## Results for films with (0001) faces: mean nearest-neighbour distance and surface energy

Calculations with SevenNet-0 in SevenNet 0.13.0 were made for 10 films with (0001) faces, and the mean nearest-neighbour distance and surface energy obtained from them are listed below.

| crystal | crystal structure | film | mean nearest-neighbour distance (Å) | surface energy (J/m²) |
|---|---|---|---|---|
| Na(0001) | hcp | 9.3 Å | 3.73 | 0.1 |
| SnO2(0001) | P3_121 | 10.6 Å | 1.96 | 0.5 |
| In3Ni2(0001) | P-3m1 | 5.3 Å | 2.66 | 0.7 |
| La2O3(0001) | P-3m1 | 12.4 Å | 2.43 | 0.7 |
| LaOF(0001) | R-3m | 20.1 Å | 2.47 | 0.8 |
| Ni(0001) | hcp | 18.4 Å | 2.48 | 1.7 |
| Co(0001) | hcp | 9.9 Å | 2.49 | 1.8 |
| NbCo3(0001) | P6_3/mmc | 6.2 Å | 2.52 | 1.9 |
| TaCo3(0001) | R-3m | 16.4 Å | 2.50 | 1.9 |
| TiTa2(0001) | P-3m1 | 14.1 Å | 2.72 | 2.6 |

No clear relation between the surface energy and the mean nearest-neighbour distance appeared in this table. The values of the mean nearest-neighbour distance spanned the range between SnO2(0001), with 1.96 Å, and Na(0001), with 3.73 Å.